### Defect formation energy, maximum shift of a host atom and gap between filled and empty levels of oxygen interstitials

Below are defect formation energy, maximum shift of a host atom and gap between filled and empty levels of 10 oxygen interstitials. All values were calculated with PBEsol in Quantum ESPRESSO 7.5.

```
crystal,crystal structure,defect,defect formation energy (eV),max. shift of a host atom (Å),gap between filled and empty levels (eV)
Zr2SiGeO8,I-4,"O interstitial, cell of 25 atoms",2.10,0.97,3.869
AlGaIn2O6,P-6m2,"O interstitial, cell of 31 atoms",1.80,0.80,2.067
Al2O3,R-3c,"O interstitial, cell of 41 atoms",3.58,0.73,4.731
Ta2O5,C2/c,"O interstitial, cell of 29 atoms",5.63,0.72,2.870
Al3Ga2BN6,P31m,"O interstitial, cell of 37 atoms",1.27,0.54,2.821
ZrHf2TiO8,Pm,"O interstitial, cell of 25 atoms",1.73,0.53,2.613
InAs,wurtzite,"O interstitial, cell of 37 atoms",-0.82,0.46,0.000
Al2AsP,P-4m2,"O interstitial, cell of 33 atoms",-1.97,0.44,1.308
GaAgO2,R-3m,"O interstitial, cell of 29 atoms",2.07,0.30,0.122
Ba2CuClO2,R-3m,"O interstitial, cell of 25 atoms",-0.80,0.23,0.438
```

Crystals with a larger gap between filled and empty levels mostly have a larger maximum shift of a host atom, with some exceptions. One exception: the gap between filled and empty levels of the O interstitial in Ta2O5 is larger than that of the O interstitial in AlGaIn2O6, 2.870 eV against 2.067 eV, yet its maximum shift of a host atom, 0.72 Å, is smaller than 0.80 Å. Gap between filled and empty levels is largest for the O interstitial in Al2O3 (4.731 eV) and smallest for the O interstitial in InAs (0.000 eV). All defects are neutral, with energies referred to atoms exchanged with the pure elements.